Calculated elastic constant C11 and Debye temperature for crystals of space group I4/mmm

We calculated the elastic constant C11 and Debye temperature of 12 crystals of space group I4/mmm with PBE, using SIESTA, and collect the values below.

```
crystal,C11 (GPa),elastic Debye temperature (K)
C,897.18,1996
Mg3Cu2O5,282.60,669
ZrH2,227.23,376
TiH2,209.78,394
Au,176.76,143
BaO2,127.92,317
Sr4As2O,106.05,302
Li2NiH4,90.73,421
Sr4Sb2O,88.47,259
Li2PtH4,80.08,273
Li3AuBr4,52.37,187
Li3AuI4,44.90,161
```

In most pairs of crystals, the one with the higher Debye temperature also has the higher elastic constant C11. An exception appears between Li2PtH4 (Debye temperature 273 K, elastic constant C11 80.08 GPa) and Au (Debye temperature 143 K, elastic constant C11 176.76 GPa). The Debye temperature is higher for Li2PtH4, but its elastic constant C11 is lower. Of all entries, C has the highest elastic constant C11, 897.18 GPa, and Li3AuI4 the lowest, 44.90 GPa.